This table lists maximum atomic spin moment, maximum gap near the Fermi level and distance to the site's neighbours for 7 point defects in crystals that contain tellurium. All values were calculated with PBEsol in VASP.

```
crystal,crystal structure,defect,max. spin moment of an atom (μB),max. gap near the Fermi level (eV),mean distance to neighbours (Å)
Sr2CaTeO6,P2_1/c,4.17% N,0.5,2.284,1.98
Al2TeSe,–,"P-doped, sheet, cell of 36 atoms",0.2,1.267,2.37
CaTe2,Pa-3,"As-doped, cell of 24 atoms",0.2,1.226,2.56
Mg4TeSe3,P-43m,"Sb-doped, cell of 32 atoms",0.2,1.081,2.79
CdTe,wurtzite,"5.56% Mn, +1.6% biaxial strain in the (0001) plane",4.2,0.583,2.71
CrGeTe3,–,"Al-doped, sheet, cell of 30 atoms",3.0,0.392,2.80
KLiTe,P4/nmm,"25% Co, +1.5% biaxial strain in the (001) plane",1.7,0.316,2.70
```

Where the maximum gap near the Fermi level is larger, the distance to the site's neighbours is usually smaller. Sb-doped Mg4TeSe3 and KLiTe with 25% Co are one exception to this. The maximum gap near the Fermi level of Sb-doped Mg4TeSe3 is larger (1.081 eV against 0.316 eV). Its distance to the site's neighbours is larger (2.79 Å against 2.70 Å). The maximum gap near the Fermi level ranges from 0.316 eV for KLiTe with 25% Co to 2.284 eV for Sr2CaTeO6 with 4.17% N.